# Crystals that contain platinum, with calculated density of states near the Fermi level, Fermi velocity and density

The data cover 6 crystals that contain platinum. Their density of states near the Fermi level, Fermi velocity and density were computed in VASP 6.6.1 at the AM05 level.

| crystal | DOS within 0.2 eV of the Fermi level (states/eV per atom) | mean Fermi velocity (×10⁵ m/s) | density (g/cm³) |
|---|---|---|---|
| Ga2PdPt (P4/mmm) | 0.3 | 8.302 | 12.633 |
| Ga2NiPt (P4/mmm) | 0.5 | 6.418 | 12.329 |
| AlCuPt (P3m1) | 0.4 | 6.950 | 11.464 |
| AgPt (Pmmn) | 0.4 | 6.991 | 16.054 |
| MnAgPtGe (F-43m) | 0.4 | 5.674 | 11.756 |
| MgPtSb (half-Heusler) | 0.4 | 8.088 | 9.190 |

The density of states near the Fermi level and the density show no clear relation in this table. Among these crystals, the density is highest for AgPt (16.054 g/cm³). It is lowest for MgPtSb (9.190 g/cm³).